Crystals that contain lithium: minimum direct gap and effective electron mass

Calculations with PBE+D3(BJ) in CP2K gave the minimum direct gap and effective electron mass shown here for 7 crystals that contain lithium. All structures had been relaxed with PBE before these calculations.

| crystal | minimum direct gap (eV) | electron mass (mₑ) |
|---|---|---|
| LiAlS2 (R3m) | 1.405 | 0.3 |
| Li2Al3AgO6 (C2/m) | 2.724 | 0.4 |
| Li2GeTeO6 (R3) | 1.781 | 0.5 |
| Na7LiB4O10 (P1) | 3.724 | 0.5 |
| Li6MgO4 (P6_3mc) | 4.232 | 0.6 |
| Li7AgO4 (R-3m) | 2.613 | 0.8 |
| NaLiCu2O4 (P-1) | 0.934 | 0.8 |

No clear relation between effective electron mass and minimum direct gap is seen in this table.